# Mean nearest-neighbour distance and formation energy for crystals that contain titanium

The mean nearest-neighbour distance and formation energy below were calculated for 7 crystals that contain titanium with PBE+D3(BJ), using GPAW 26.7.0.

| crystal | structure | mean nearest-neighbour distance (Å) | formation energy (eV/atom) |
|---|---|---|---|
| TiBrO | Pmmn | 2.1982 | -2.2339 |
| ZrTi2Se2S4 | P3m1 | 2.4890 | -1.3794 |
| TiPbBr6 | R3 | 2.5820 | -1.2918 |
| TiTeS | P-3m1 | 2.5330 | -0.9639 |
| Ti2VTe3Se3 | P3m1 | 2.5873 | -0.7695 |
| TiSn3Se5S3 | Pm | 2.5864 | -0.5947 |
| TiMoTe4 | Pmn2_1 | 2.7258 | -0.4083 |

Of all entries, TiMoTe4 has the largest mean nearest-neighbour distance (2.7258 Å) and TiBrO the smallest (2.1982 Å). By and large, the crystals with the higher formation energy are also those with the larger mean nearest-neighbour distance. TiTeS and TiPbBr6 break the pattern. The formation energy of TiTeS is higher (-0.9639 eV/atom against -1.2918 eV/atom), but its mean nearest-neighbour distance is smaller (2.5330 Å against 2.5820 Å).